This table gives calculated values of the band gap and volume per atom for 14 crystals that contain oxygen, obtained with HSE06 in the unnamed plane-wave code.

```
crystal,structure,band gap (eV),volume per atom (Å³)
ZrSnO4,Pc,4.9,11.74
Ti3SnO8,C222,4.0,11.92
W18O49,P2/m,0.0,13.06
GaBiO3,Pcca,3.1,14.02
ZrO2,P2_1/c,5.3,11.71
SrCdO2,P4/mmm,1.3,15.02
Ba3ZnN2O,P4/mmm,1.3,22.05
NiAuO2,R-3m,0.0,11.54
Ca2SnO4,Pbam,4.5,13.01
Al3Si5N9O,Pbcm,2.6,10.19
SnO2,rutile,2.9,12.02
LaTaO4,Cmc2_1,5.1,13.69
Ir3SnO8,Immm,0.0,10.87
Ba3SrO8,Immm,3.9,15.95
```

The table shows no clear relation between volume per atom and band gap. The volume per atom hardly differs between ZrO2 and NiAuO2, 11.71 Å³ against 11.54 Å³, whereas the band gap differs clearly, 5.3 eV against 0.0 eV.